We calculate the volume per atom, density of states near the Fermi level and formation energy of 11 crystals that contain titanium with rMS-RPBEl in VASP and collect the values in the table below. We obtain the mean atomic mass from the formula, not from the calculations.

```
crystal,volume per atom (Å³),mean atomic mass (u),DOS within 0.2 eV of the Fermi level (states/eV per atom),formation energy (eV/atom)
HfTi2C3 (Immm),11.035,51.71,0.138,-0.9033
ZrTi2C3 (Immm),11.247,37.17,0.143,-0.8556
Sc2TiN3 (P-3m1),10.874,29.97,0.223,-1.7479
TiVIrMo (F-43m),14.445,96.74,0.322,-0.5689
Ti2VC3 (Immm),9.776,30.45,0.325,-0.7724
TiAlCu2 (P4/mmm),13.734,50.49,0.479,-0.2521
TiAlAg2 (P4/mmm),16.698,72.65,0.543,-0.1244
TiAlPt2 (P4/mmm),14.731,116.25,0.630,-1.0421
TiIrWMo (F-43m),15.192,129.97,0.711,-0.3402
Ti2N (P-31m),12.357,36.58,0.796,-1.1869
ZrTiIrMo (F-43m),16.467,106.82,0.820,-0.5434
```

Of all entries, TiAlAg2 reaches the largest volume per atom (16.698 Å³), while Ti2VC3 stays at the smallest (9.776 Å³). The table shows a tendency for the mean atomic mass to increase with the volume per atom. TiAlAg2 breaks the pattern relative to TiAlPt2. Its volume per atom is larger (16.698 Å³ against 14.731 Å³), and still its mean atomic mass is lower (72.65 u against 116.25 u). The mean volume per atom is 10.686 Å³ for the 3 crystals that contain carbon and 14.312 Å³ for all others.